Listed here are 9 crystals of three elements together with their band gaps. The calculations used GLLB-SC as implemented in GPAW. Before these calculations, all structures had been relaxed with r2SCAN. The mean atomic mass follows directly from each formula and is not a result of the calculations.

| crystal | band gap (eV) | mean atomic mass (u) |
|---|---|---|
| Ba5Se4S (Immm) | 4.123 | 103.5 |
| MgSnAs2 (I-42d) | 1.363 | 73.2 |
| Ca2TeSe (R-3m) | 3.206 | 71.7 |
| BaSnO3 (R-3) | 5.387 | 60.8 |
| Zr2HfO6 (I4/mmm) | 6.345 | 50.8 |
| NaReO4 (I4_1/a) | 5.567 | 45.5 |
| Si3SnC2 (P321) | 1.436 | 37.8 |
| SiGeO4 (C2) | 7.673 | 27.5 |
| Ti5SiN8 (F-43m) | 1.461 | 27.1 |

Sorting the table by band gap leaves the mean atomic mass without any clear pattern. At the top of the range in band gap stands SiGeO4 with 7.673 eV. At the bottom stands MgSnAs2 with 1.363 eV. The 4 crystals that contain oxygen have a mean band gap of 6.243 eV, the others one of 2.318 eV.